# Films with (11-20) faces: ionisation energy and minimum direct gap

Calculated values (HSE06@PBE, GPAW 26.7.0) of the ionisation energy and minimum direct gap for 9 films with (11-20) faces follow. Structures had been relaxed with PBE before these calculations.

\begin{tabular}{lrrrr}
\hline
crystal & crystal structure & film & ionisation energy (eV) & minimum direct gap (eV) \\
\hline
AgSbTeSe(11-20) & P3m1 & 4.2 Å & 5.54 & 2.384 \\
Li3P(11-20) & P6\_3/mmc & 10.6 Å & 4.63 & 1.619 \\
CaGaGeH(11-20) & P3m1 & 4.2 Å & 4.19 & 1.702 \\
AlBiO3(11-20) & R3c & 5.4 Å & 6.14 & 3.708 \\
K3BrCl2(11-20) & P-6m2 & 8.9 Å & 6.81 & 5.304 \\
RbLuSe2(11-20) & R-3m & 4.2 Å & 5.65 & 3.418 \\
ZnCdTeSe(11-20) & R3m & 4.4 Å & 6.15 & 2.816 \\
CsKBr2(11-20) & R-3m & 5.0 Å & 6.55 & 5.167 \\
Mg2PCl(11-20) & P3m1 & 5.9 Å & 5.42 & 1.886 \\
\hline
\end{tabular}

The highest ionisation energy in the table belongs to K3BrCl2(11-20) (6.81 eV), the lowest to CaGaGeH(11-20) (4.19 eV). Crystals with a higher ionisation energy mostly have a larger minimum direct gap as well. Li3P(11-20) goes against this: its ionisation energy is higher than that of CaGaGeH(11-20) (4.63 eV against 4.19 eV), yet its minimum direct gap is smaller (1.619 eV against 1.702 eV).